Calculated mean nearest-neighbour distance and density for crystals that contain lead

This brief covers 11 crystals that contain lead. The mean nearest-neighbour distance and density in the table come from my PBE calculations in VASP 6.6.1. Unlike the other columns, the mean atomic mass follows from the formula alone.

```
crystal	mean atomic mass (u)	mean nearest-neighbour distance (Å)	density (g/cm³)
GaPb3 (P6_3/mmc)	172.83	3.39	9.792
Cs2HgPbBr6 (P4/mmm)	115.30	3.09	4.776
Cd3PbSe4 (R3m)	107.54	2.72	5.538
Zr2SiPb (Pmn2_1)	104.43	2.76	8.048
Mg2CdPb (Pmm2)	92.05	3.14	6.287
ZnCuPb2O4 (P4/mmm)	75.92	2.05	7.637
NiWPb2O6 (I4/m)	75.29	2.10	9.720
Re2PbO6 (R-3m)	75.07	2.00	9.153
Si4Ge6SnPb (C2)	72.84	2.49	4.864
TiNbPb2O6 (P4/mmm)	65.12	2.16	8.262
CaFe2PbO6 (P4/mmm)	45.50	2.06	6.683
```

As a rule, the mean nearest-neighbour distance is larger where the mean atomic mass is higher, with some exceptions. ZnCuPb2O4 and Si4Ge6SnPb do not fit the tendency. With 75.92 u against 72.84 u, ZnCuPb2O4 has the higher mean atomic mass, while its mean nearest-neighbour distance of 2.05 Å is smaller than the 2.49 Å of Si4Ge6SnPb. For mean nearest-neighbour distance, the range runs from 2.00 Å for Re2PbO6 up to 3.39 Å for GaPb3.